## Table: elastic constant C44, band gap and Debye temperature of crystals of four elements

Here are elastic constant C44, band gap and Debye temperature for 17 crystals of four elements. None of these are measured. They were calculated with HSE06 in the unnamed code. The mean atomic mass does not depend on the method. It follows from the formula.

| crystal | C44 (GPa) | band gap (eV) | mean atomic mass (u) | elastic Debye temperature (K) |
|---|---|---|---|---|
| NaZn2AlTe4 (I-42m) | 18.1 | 2.10 | 86 | 185 |
| Zn2AlAgTe4 (I-42m) | 28.3 | 1.98 | 97 | 212 |
| SrTaNiAs2 (I-4m2) | 19.0 | 0.00 | 95 | 232 |
| SrTiNiAs2 (I-4m2) | 22.2 | 0.47 | 69 | 279 |
| SrCuPdGe2 (I-4m2) | 40.8 | 0.00 | 81 | 287 |
| SrZnCuGe2 (I-4m2) | 56.7 | 0.00 | 72 | 347 |
| ZnGa2SiAs4 (I-42m) | 60.8 | 1.61 | 67 | 363 |
| HfMnIrGe (F-43m) | 110.1 | 1.10 | 125 | 377 |
| MnCoRhGe (F-43m) | 104.2 | 0.00 | 72 | 408 |
| ZrMnIrGe (F-43m) | 107.8 | 1.51 | 103 | 410 |
| Zr3Al3Cu2Pd (P-62m) | 101.8 | 0.00 | 65 | 438 |
| GaB2SbAs2 (P3m1) | 66.3 | 1.00 | 60 | 464 |
| YInCO (P6_3mc) | 61.9 | 1.99 | 58 | 469 |
| TiMnIrGe (F-43m) | 145.5 | 1.24 | 92 | 484 |
| TiAlWC (P-3m1) | 158.8 | 0.00 | 68 | 558 |
| AlB2SbP2 (P3m1) | 72.2 | 0.99 | 39 | 595 |
| KBaV2O6 (Fm-3m) | 149.0 | 0.00 | 37 | 722 |

The highest Debye temperature in the table belongs to KBaV2O6. The lowest belongs to NaZn2AlTe4. As a rule, a higher elastic constant C44 comes with a higher Debye temperature. The rule is not strict.

The tendency does not hold for HfMnIrGe and YInCO. The elastic constant C44 is 110.1 GPa for HfMnIrGe and 61.9 GPa for YInCO. The Debye temperature is 377 K for HfMnIrGe and 469 K for YInCO, so lower for HfMnIrGe. A further exception is MnCoRhGe compared with GaB2SbAs2. MnCoRhGe has a higher elastic constant C44 (104.2 GPa vs. 66.3 GPa), but its Debye temperature is lower (408 K vs. 464 K). For the 4 crystals that contain zinc, the mean Debye temperature comes to 277 K. For all other crystals, it comes to 440 K. In the series TiMnIrGe 484 K, ZrMnIrGe 410 K, HfMnIrGe 377 K, one element moves down its group. The Debye temperature falls steadily.